We consider here 11 crystals of four elements, whose formation energy, band gap and density were computed with rSCAN in GPAW and are listed in the table that follows.

| crystal | formation energy (eV/atom) | band gap (eV) | density (g/cm³) |
|---|---|---|---|
| Ba2ScTaO6 (Fm-3m) | -3.49 | 3.58 | 7.09 |
| LaScTa2O8 (I-4) | -3.41 | 4.30 | 7.50 |
| LaScNb2O8 (I-4) | -3.37 | 3.98 | 5.55 |
| Ba2MgWO6 (Fm-3m) | -2.99 | 3.31 | 7.18 |
| ScAlCu2O4 (P-3m1) | -2.36 | 2.18 | 4.83 |
| ScCuTeS (Pmm2) | -1.11 | 0.00 | 5.14 |
| NaAgIBr (R3m) | -1.08 | 2.50 | 4.95 |
| TaNbAsP (Imm2) | -0.92 | 0.00 | 9.50 |
| NaLiZn3Te4 (P-43m) | -0.65 | 1.73 | 4.92 |
| Li2CuHgSb2 (P3m1) | -0.32 | 0.00 | 6.89 |
| GaBSbP (P3m1) | -0.09 | 0.86 | 5.02 |

In most cases, the crystal with the higher formation energy of a given pair is the one with the smaller band gap. Compare NaLiZn3Te4 with ScCuTeS: the formation energy is higher for NaLiZn3Te4 (-0.65 eV/atom, against -1.11 eV/atom), whereas the band gap is larger (1.73 eV, against 0.00 eV). The formation energy is highest for GaBSbP, with -0.09 eV/atom, and lowest for Ba2ScTaO6, with -3.49 eV/atom.